Below are electronic permittivity and effective electron mass of 10 crystals of three elements. We calculated them with VASP at the LDA level. Before these calculations, all structures had been relaxed with r2SCAN.

| crystal | structure | electronic relative permittivity | electron mass (mₑ) |
|---|---|---|---|
| B2PN | R3m | 7.7 | 0.399 |
| Mg6Se5S | P-62m | 6.6 | 0.144 |
| Mg6SeS5 | P-62m | 5.7 | 0.403 |
| ScIn3O6 | R3 | 4.8 | 0.268 |
| HfZnO3 | R-3 | 4.7 | 0.399 |
| LiYS2 | I-42d | 4.4 | 0.815 |
| HfGeO4 | I4_1/amd | 4.3 | 0.452 |
| Si3CO8 | C2/m | 4.2 | 0.835 |
| SrMgC4 | Cmmm | 3.7 | 0.497 |
| ZnCO3 | R-3c | 3.5 | 0.680 |

B2PN has the highest electronic permittivity here (7.7). ZnCO3 has the lowest (3.5). The effective electron mass and the electronic permittivity tend to move in opposite directions. An example against the trend: LiYS2 has an effective electron mass of 0.815 mₑ, SrMgC4 one of 0.497 mₑ. The electronic permittivity of LiYS2 is 4.4, which is higher than 3.7 for SrMgC4. Another exception is Si3CO8 compared with ZnCO3. The larger effective electron mass belongs to Si3CO8, with 0.835 mₑ versus 0.680 mₑ for ZnCO3. The electronic permittivity of Si3CO8 is still higher, at 4.2 versus 3.5 for ZnCO3.